Using PET-OMAD-S in UPET, we calculate the shear modulus, elastic constant C44 and elastic constant C11 for each of 10 crystals that contain sulfur. The table shows the values.

```
crystal            shear modulus (GPa)  C44 (GPa)  C11 (GPa)
Zr2Si2SeS (P4mm)                    75         75      218.3
CdS (rock salt)                     36         32      133.9
Zn4CdS5 (I-4m2)                     29         40      119.2
Zn3Cd2SeS4 (R3m)                    24         20       96.7
ZnHgS2 (P3m1)                       22         20       89.4
Li2ZnSnS4 (I-42m)                   18         21       63.0
Cd5Se4S (I-4m2)                     15         22       78.0
Mg2SeS (P-4m2)                      14         21       73.8
Hg5Se4S (I-4m2)                     14         21       75.7
Mg6Te2SeS3 (P31m)                   12         10       63.9
```

In most cases, a higher shear modulus goes with a higher elastic constant C11. Li2ZnSnS4 and Hg5Se4S go against this tendency: Li2ZnSnS4 has the higher shear modulus (18 GPa against 14 GPa), yet its elastic constant C11 is lower, 63.0 GPa against 75.7 GPa. Zr2Si2SeS has the highest elastic constant C11 in the table, 218.3 GPa, and Li2ZnSnS4 has the lowest elastic constant C11, 63.0 GPa.